**Density of states near the Fermi level, degree of spin polarisation near the Fermi level and net spin moment per atom of crystals of space group P-3m1**

The values in this table are density of states near the Fermi level, degree of spin polarisation near the Fermi level and net spin moment per atom for 11 crystals of space group P-3m1, calculated in FLEUR at the PBE level. The atomic positions and cell shapes were taken from a prior PBEsol relaxation.

```
crystal   DOS within 0.2 eV of the Fermi level (states/eV per atom)  degree of spin polarisation (%)  net moment per atom (μB)
MnMoP2                                                        0.473                              1.4                     0.359
ErAl2Ge2                                                      3.405                             94.9                     0.464
NiPd                                                          1.928                             74.5                     0.491
NiPt                                                          1.865                             72.8                     0.503
AlCo                                                          0.825                             47.9                     0.721
MnCoTe2                                                       0.741                              6.9                     0.729
CrCoTe2                                                       0.585                              3.1                     1.187
Nd2TeO2                                                       4.833                             99.5                     1.202
FePd                                                          0.975                             67.5                     1.569
MnCrTe2                                                       0.600                              1.9                     1.772
Eu2O3                                                         1.531                            100.0                     2.400
```

The largest net spin moment per atom in the table belongs to Eu2O3 (2.400 μB), and the smallest to MnMoP2 (0.359 μB). Comparing the net spin moment per atom with the degree of spin polarisation near the Fermi level across the table, no obvious trend shows up. A similar net spin moment per atom does not mean a similar degree of spin polarisation near the Fermi level. AlCo has 0.721 μB and MnCoTe2 has 0.729 μB, yet the degrees of spin polarisation near the Fermi level are 47.9 % and 6.9 %.